Table of maximum atomic spin moment and density of states near the Fermi level for films with (11-20) faces

The table lists maximum atomic spin moment and density of states near the Fermi level for 6 films with (11-20) faces, calculated with optB86b-vdW in VASP. Relaxation of the structures had been done earlier, with PBEsol.

| crystal | crystal structure | film | max. spin moment of an atom (μB) | DOS within 0.2 eV of the Fermi level (states/eV per atom) |
|---|---|---|---|---|
| Nb3V2N5(11-20) | – | 7 Å, V at the surface | 1.13 | 0.469 |
| CoAg(11-20) | WC type | 9.3 Å | 1.74 | 1.217 |
| CoRh(11-20) | R-3m | 7.8 Å | 1.87 | 1.560 |
| NiCu(11-20) | WC type | 8.6 Å | 0.35 | 1.149 |
| CoCu(11-20) | WC type | 8.6 Å | 1.74 | 1.081 |
| MnTe(11-20) | wurtzite | 6.6 Å | 4.27 | 0.574 |

The table shows no clear relation between density of states near the Fermi level and maximum atomic spin moment. The maximum atomic spin moment is largest for MnTe(11-20) (4.27 μB) and smallest for NiCu(11-20) (0.35 μB).